Calculations with PBE0 in the unnamed plane-wave code supply the band gaps of 9 crystals of four elements, which the following table sets side by side. The atomic positions and cell shapes are relaxed beforehand with r2SCAN. Unlike the other columns, the mean atomic mass needs no calculation beyond the formula itself.

| crystal | structure | mean atomic mass (u) | band gap (eV) |
|---|---|---|---|
| Sc2GeTe2S2 | Imm2 | 69 | 0.8 |
| GaIn2Ag3S6 | C2/m | 68 | 2.6 |
| Sr2LiReO6 | Fm-3m | 46 | 3.8 |
| YSc2InN4 | I4/mmm | 44 | 2.3 |
| La2Ag2Si3O10 | I4/mmm | 43 | 3.3 |
| Sc2TaVO8 | I-4 | 37 | 4.8 |
| K2La2Si3O10 | I4/mmm | 35 | 5.1 |
| Na2La2Si3O10 | I4/mmm | 33 | 5.2 |
| Li2La2Si3O10 | I4/mmm | 32 | 5.0 |

Crystals with a larger band gap mostly have a lower mean atomic mass. Compare GaIn2Ag3S6 with YSc2InN4. The band gap is larger for GaIn2Ag3S6, 2.6 eV against 2.3 eV, and still the mean atomic mass of GaIn2Ag3S6 is higher: 68 u against 44 u. Among the crystals, 6 contain oxygen. Their mean band gap is 4.5 eV, against 1.9 eV for all the others.